Calculated distance to the site's neighbours and change in volume per atom of point defects in crystals that contain selenium

Calculated values of distance to the site's neighbours and change in volume per atom are tabulated for 9 point defects in crystals that contain selenium. The method is PBEsol and the program GPAW 26.7.0.

| crystal | crystal structure | defect | mean distance to neighbours (Å) | change in volume (%) |
|---|---|---|---|---|
| PdSe2 | Pa-3 | Au-doped, cell of 24 atoms | 2.69 | 1.8 |
| Ge2TeSe | Cm | 25% Bi, −1% biaxial strain in the (010) plane | 2.91 | -0.3 |
| Na2LiCuSe2 | P-6m2 | 12.5% Cl | 2.40 | 3.8 |
| InCuSe2 | I-42d | 12.5% Cd | 2.62 | -0.3 |
| KCu4Se3 | P4/mmm | Ba-doped, cell of 32 atoms | 3.35 | -0.2 |
| GeSnSeS | R3m | 14.3% P | 2.71 | -2.4 |
| Rb2GeSe3 | C2/m | 16.7% I | 2.98 | 7.2 |
| ZrSnSe2S2 | Cc | Sb-doped, cell of 24 atoms | 2.67 | 0.2 |
| GaCuSe2 | I-42d | Sc-doped, cell of 32 atoms | 2.56 | 3.6 |

The change in volume per atom ranges from -2.4 % for GeSnSeS with 14.3% P to 7.2 % for Rb2GeSe3 with 16.7% I. The distance to the site's neighbours and the change in volume per atom appear unrelated for these crystals. Au-doped PdSe2 and GeSnSeS with 14.3% P have nearly the same distance to the site's neighbours (2.69 Å and 2.71 Å) but clearly different changes in volume per atom (1.8 % and -2.4 %).